Calculated surface energy, band gap and mean nearest-neighbour distance for films with (110) faces

The table below lists surface energy, band gap and mean nearest-neighbour distance for 9 films with (110) faces. All values were calculated with vdW-DF-C09 in SIESTA.

| crystal | crystal structure | film | surface energy (J/m²) | band gap (eV) | mean nearest-neighbour distance (Å) |
|---|---|---|---|---|---|
| GaAgSe2(110) | I-42d | 8.4 Å | 0.46 | 1.436 | 2.462 |
| InNi2Sn(110) | Heusler | 6.7 Å | 1.12 | 0.000 | 2.653 |
| V(110) | bcc | 4.2 Å | 3.08 | 0.000 | 2.392 |
| InSb(110) | zinc blende | 11.5 Å | 0.54 | 0.577 | 2.839 |
| GaAs(110) | zinc blende | 16.1 Å | 0.81 | 0.815 | 2.469 |
| MoSi2(110) | I4/mmm | 13.5 Å | 2.71 | 0.000 | 2.563 |
| MgZnO2(110) | P4/mmm | 4.3 Å | 1.23 | 1.456 | 2.117 |
| Ga4Ni3(110) | C2/m | 10.9 Å | 1.62 | 0.000 | 2.392 |
| CdTe(110) | zinc blende | 9.3 Å | 0.40 | 1.547 | 2.788 |

Band gap and surface energy mostly move in opposite directions. Where the band gap is larger, the surface energy is usually lower. MgZnO2(110) is one case that doesn't fit. Its band gap of 1.456 eV is larger than the 0.577 eV of InSb(110). Its surface energy of 1.23 J/m² is higher than the 0.54 J/m² of InSb(110).